### Calculated change in volume per atom and distance to the site's neighbours of point defects in crystals that contain indium

I computed the change in volume per atom and distance to the site's neighbours of 7 point defects in crystals that contain indium at the HSE06 level with VASP 6.6.1, and the table below summarizes the values.

| crystal | crystal structure | defect | change in volume (%) | mean distance to neighbours (Å) |
|---|---|---|---|---|
| InAgSe2 | I-42d | Si-doped, cell of 40 atoms | -0.80 | 2.318 |
| InHgPSe | R3m | 25% Ga | -2.89 | 2.447 |
| AgInTe2 | P-4m2 | Ga-doped, cell of 32 atoms | -1.26 | 2.664 |
| ScInSe2 | R3m | As-doped, cell of 52 atoms | -0.01 | 2.777 |
| InCuTe2 | I-42d | 25% Bi | 0.89 | 2.782 |
| InSb | wurtzite | 6.25% Cd | -0.69 | 2.810 |
| InAs | zinc blende | Te-doped, cell of 32 atoms | 2.17 | 2.818 |

The distance to the site's neighbours ranges from 2.318 Å for Si-doped InAgSe2 to 2.818 Å for Te-doped InAs. As a rule, though with some exceptions, I find a larger distance to the site's neighbours for crystals whose change in volume per atom is larger. The tendency does not hold for Si-doped InAgSe2 and InHgPSe with 25% Ga. The change in volume per atom of Si-doped InAgSe2 is larger (-0.80 %, against -2.89 % for InHgPSe with 25% Ga). Its distance to the site's neighbours is smaller (2.318 Å, against 2.447 Å). Of the crystals in the table, 3 contain selenium. Their mean distance to the site's neighbours is 2.514 Å, while that of the others is 2.768 Å.